**Table of volume per atom, density and band gap for crystals of space group I-42m that contain sulfur**

Below are PBEsol values of volume per atom, density and band gap for 11 crystals of space group I-42m that contain sulfur, all calculated with GPAW 26.7.0.

| crystal | volume per atom (Å³) | density (g/cm³) | band gap (eV) |
|---|---|---|---|
| FeCu2GeS4 | 18.0 | 4.4 | 0.0 |
| In2CdS4 | 24.8 | 4.5 | 1.3 |
| VCu3S4 | 17.4 | 4.4 | 0.0 |
| Na2SrSiS4 | 23.0 | 2.6 | 3.0 |
| GaCd2AuS4 | 22.8 | 5.6 | 0.3 |
| MnCu2PbS4 | 20.1 | 5.3 | 0.0 |
| Zr3TiS8 | 19.8 | 4.0 | 0.5 |
| Cu2ZnSnS4 | 19.5 | 4.7 | 0.0 |
| GaCd2AgS4 | 22.9 | 4.8 | 0.8 |
| LiGa2CuS4 | 19.1 | 3.7 | 1.1 |
| GaCd2CuS4 | 21.4 | 4.7 | 0.6 |

The volume per atom is largest for In2CdS4, at 24.8 Å³, and smallest for VCu3S4, at 17.4 Å³. Across the table, a larger band gap and a larger volume per atom generally occur together. LiGa2CuS4 runs against this trend: its band gap is larger than that of GaCd2AuS4 (1.1 eV against 0.3 eV), yet its volume per atom is smaller (19.1 Å³ against 22.8 Å³). The series GaCd2CuS4 21.4 Å³, GaCd2AgS4 22.9 Å³, GaCd2AuS4 22.8 Å³ shows no steady trend in volume per atom as the element moves down its group. The 4 crystals that contain cadmium have a mean volume per atom of 23.0 Å³, the others one of 19.6 Å³.